# Calculated density and volume per atom for crystals that contain arsenic

The table below lists density and volume per atom for 9 crystals that contain arsenic, calculated with PBEsol in ABINIT 10.8.3.

```
crystal    structure  density (g/cm³)  volume per atom (Å³)
NbAs          I4_1md            8.120                 17.16
TiAs     zinc blende            4.431                 23.01
NbAs2           C2/m            7.587                 17.71
VAs        CsCl type            6.310                 16.56
SbAs             R3m            6.465                 25.26
GaAs            Imm2            6.563                 18.30
TiAs       NiAs type            5.962                 17.10
CeAs       rock salt            7.038                 25.37
LaAs       rock salt            6.225                 28.52
```

Knowing the volume per atom of a crystal here says little about its density. To get the density in g/cm³, take the mean atomic mass in u, divide it by the volume per atom in Å³, and multiply by 1.6605. The density is highest for NbAs, with 8.120 g/cm³, and lowest for TiAs (zinc blende), with 4.431 g/cm³. With volumes per atom of 17.16 Å³ and 17.10 Å³, NbAs and TiAs (NiAs type) are close in volume per atom, yet the density is 8.120 g/cm³ for NbAs and 5.962 g/cm³ for TiAs (NiAs type).